We calculated the mean nearest-neighbour distance and density of states near the Fermi level of 12 films with (0001) faces with PBE in CP2K and list the results below.

\begin{tabular}{lrrrr}
\hline
crystal & crystal structure & film & mean nearest-neighbour distance (Å) & DOS within 0.2 eV of the Fermi level (states/eV per atom) \\
\hline
In(0001) & – & 8 Å, In at the surface & 3.30 & 0.5 \\
Sc3Cd(0001) & P6\_3/mmc & 13.0 Å & 3.13 & 1.7 \\
Bi(0001) & – & 8 Å, Bi at the surface & 3.10 & 0.1 \\
InGe2(0001) & – & 8 Å, Ge at the surface & 3.08 & 0.7 \\
Hf3Sb(0001) & P6\_3/mmc & 7.7 Å & 3.07 & 1.1 \\
Li5Sn2(0001) & R-3m & 19.8 Å & 2.86 & 0.4 \\
Ti3In(0001) & P6\_3/mmc & 4.7 Å & 2.73 & 2.2 \\
GaCu6Sn(0001) & – & 8 Å, Ga at the surface & 2.67 & 0.5 \\
Ta5Al4Ge6(0001) & – & 11 Å, Al at the surface & 2.66 & 0.6 \\
Ta5Ge6As4(0001) & – & 11 Å, As at the surface & 2.66 & 0.3 \\
TaGe2(0001) & P6\_222 & 4.5 Å & 2.65 & 0.6 \\
Ru(0001) & hcp & 6.4 Å & 2.61 & 1.0 \\
\hline
\end{tabular}

The lowest density of states near the Fermi level, 0.1 states/eV per atom, belongs to Bi(0001), and the highest, 2.2 states/eV per atom, to Ti3In(0001). Knowing the density of states near the Fermi level of a crystal in this set says little about its mean nearest-neighbour distance.